A table of density and effective hole mass for crystals that contain selenium

Using VASP with PBEsol, the density and effective hole mass were calculated for 19 crystals that contain selenium. The table below shows what came out.

| crystal | structure | density (g/cm³) | hole mass (mₑ) |
|---|---|---|---|
| Li2HSeCl | Imma | 2.20 | 0.998 |
| Li2Ga2Se3S | C2 | 3.96 | 0.466 |
| Mg3Zn5Se4S4 | Pm | 3.97 | 0.389 |
| NaScSe2 | R-3m | 4.17 | 0.354 |
| CaMg2ZnCd2Se6 | Cm | 4.29 | 0.457 |
| Mg4Cd4Te5Se3 | Pm | 4.73 | 0.344 |
| Sn2Se3S | C2 | 4.74 | 0.385 |
| MgCd2Se3 | P3m1 | 4.89 | 0.246 |
| MgAg2GeSe4 | I-4 | 5.17 | 0.187 |
| Al3GaHg2Se4 | Cm | 5.40 | 0.499 |
| Zn2Cd2TeSe2S | R3m | 5.41 | 0.169 |
| Y2Se2O | Pnma | 5.48 | 0.643 |
| ScAgSe2 | R3m | 5.62 | 0.295 |
| Zn3CdTe2Se2 | Pm | 5.64 | 0.168 |
| Zn4Pb4SeS7 | Cm | 6.13 | 0.684 |
| PbSeO4 | C2/c | 6.22 | 0.621 |
| TaCu3TeSe3 | R3m | 6.71 | 0.487 |
| LaAuSe2 | Pnnm | 7.52 | 0.639 |
| Bi3Se4Br | C2/m | 7.57 | 2.175 |

If we compare the density with the effective hole mass, no clear pattern appears. Knowing one of them here does not tell us much about the other. The crystal with the largest effective hole mass is Bi3Se4Br (2.175 mₑ), and the one with the smallest effective hole mass is Zn3CdTe2Se2 (0.168 mₑ). It is instructive to compare LaAuSe2 with Bi3Se4Br. Their density is almost the same (7.52 g/cm³ and 7.57 g/cm³), yet the effective hole mass is 0.639 mₑ for LaAuSe2 and 2.175 mₑ for Bi3Se4Br.